The table below lists the minimum direct gaps of 7 crystals that contain antimony, calculated with HSE06 in VASP 6.6.1. The structures used here come from an earlier relaxation with PBE+D3(BJ), a different method. The mean atomic mass is not a calculated result. It follows directly from the formula.

\begin{tabular}{lrr}
\hline
crystal & mean atomic mass (u) & minimum direct gap (eV) \\
\hline
ZrSb2H2O6 (P-3m1) & 39 & 4.979 \\
ScSbTe2S (R3m) & 91 & 1.520 \\
Sb8Te3Se9 (Pm) & 103 & 0.916 \\
BiSbTeSe2 (R-3m) & 123 & 0.654 \\
Sb3AsTe5S (R3m) & 111 & 0.499 \\
BiSb3Te5S (R3m) & 124 & 0.412 \\
Sb2TeSe2 (R-3m) & 106 & 0.401 \\
\hline
\end{tabular}

Among these crystals, Sb2TeSe2 has the smallest minimum direct gap (0.401 eV) and ZrSb2H2O6 the largest (4.979 eV). In most cases a crystal with a higher mean atomic mass than another has a smaller minimum direct gap. An exception is BiSbTeSe2: its mean atomic mass is higher than that of Sb2TeSe2 (123 u against 106 u), yet its minimum direct gap is larger (0.654 eV against 0.401 eV).